### Computed band gaps of crystals of space group R3 that contain phosphorus

For 6 crystals of space group R3 that contain phosphorus we calculated the band gaps with PBEsol in GPAW, and the table collects the results. The crystal structures were relaxed beforehand with PBE, and these calculations start from those structures. We didn't compute the mean atomic mass. It is set by the formula of each crystal.

```
crystal    mean atomic mass (u)  band gap (eV)
Al2InP3                    43.6            1.6
Ga2InP3                    57.9            0.8
KNaP2O6                    22.0            4.4
MnFeP2O6                   26.9            0.8
AlGa2P3                    43.2            1.4
NaLiNbPS6                  34.6            0.7
```

The band gap is largest for KNaP2O6 (4.4 eV) and smallest for NaLiNbPS6 (0.7 eV). In this table there is no clear connection between the band gap and the mean atomic mass.

Calculations like these do not tell us whether all of these crystals can be made, and some exist only on paper.